The table below lists the density, maximum zone-centre phonon frequency without LO shift and volume per atom of 7 crystals that contain antimony, as calculated with SevenNet-l3i5 in SevenNet.

```
crystal	density (g/cm³)	max. phonon at Γ, no LO shift (cm⁻¹)	volume per atom (Å³)
Ba4NbSbS8 (C2/m)	4.24	333.6	28.56
LiSbSO (R3m)	4.45	316.2	16.48
NaSb (P4/mmm)	4.55	142.3	26.43
AlBSbAs (P3m1)	4.59	579.7	21.19
Sr4NbSbO8 (C2/m)	5.08	604.8	16.19
MnFeSb2O6 (R3)	5.65	586.2	13.22
In4Sb3N (P-4m2)	5.82	313.1	29.92
```

In general, the volume per atom decreases as the maximum zone-centre phonon frequency without LO shift increases, although the correspondence is not strict. Ba4NbSbS8 departs from this tendency. Its maximum zone-centre phonon frequency without LO shift is higher than that of LiSbSO (333.6 cm⁻¹ against 316.2 cm⁻¹), yet its volume per atom is larger (28.56 Å³ against 16.48 Å³).